# Electron affinity, surface energy, ionisation energy and band gap of films that contain sodium

For 9 films that contain sodium, the electron affinity, surface energy, ionisation energy and band gap were calculated with PBEsol in VASP and are given in the table.

```
crystal            crystal structure    film  electron affinity (eV)  surface energy (J/m²)  ionisation energy (eV)  band gap (eV)
NaClO3(001)                   P2_1/m  12.4 Å                   1.744                    0.1                    6.76           5.01
Cs2NaBr3(11-20)                P-3m1   4.7 Å                   1.510                    0.1                    5.64           4.13
NaH(001)                   rock salt   7.2 Å                   0.947                    0.2                    4.11           3.16
Na2Li2TeSe(11-20)                R3m  11.8 Å                   2.369                    0.3                    4.60           2.24
NaLiGa2Te4(100)                  I-4  13.5 Å                   3.827                    0.3                    5.33           1.51
Na2MgCl4(100)                   Pbam  17.2 Å                   2.762                    0.3                    6.73           3.97
NaSbO2(001)                     C2/c   4.4 Å                   2.516                    0.4                    4.94           2.42
Na2In3AgS6(010)                 C2/m  17.0 Å                   3.784                    0.5                    4.92           1.14
NaLaS2(110)                 I4_1/amd   8.1 Å                   2.329                    0.8                    4.73           2.40
```

A tendency is seen for the electron affinity to be smaller in crystals whose band gap is larger. An exception is Na2MgCl4(100): its band gap is larger than that of NaLaS2(110) (3.97 eV against 2.40 eV), yet its electron affinity is larger (2.762 eV against 2.329 eV).

NaClO3(001) is also an exception. Although a larger band gap is recorded for NaClO3(001) than for NaH(001) (5.01 eV vs. 3.16 eV), a larger electron affinity is obtained for it (1.744 eV vs. 0.947 eV). NaLiGa2Te4(100) has the largest electron affinity of the table, 3.827 eV, and NaH(001) the smallest, 0.947 eV.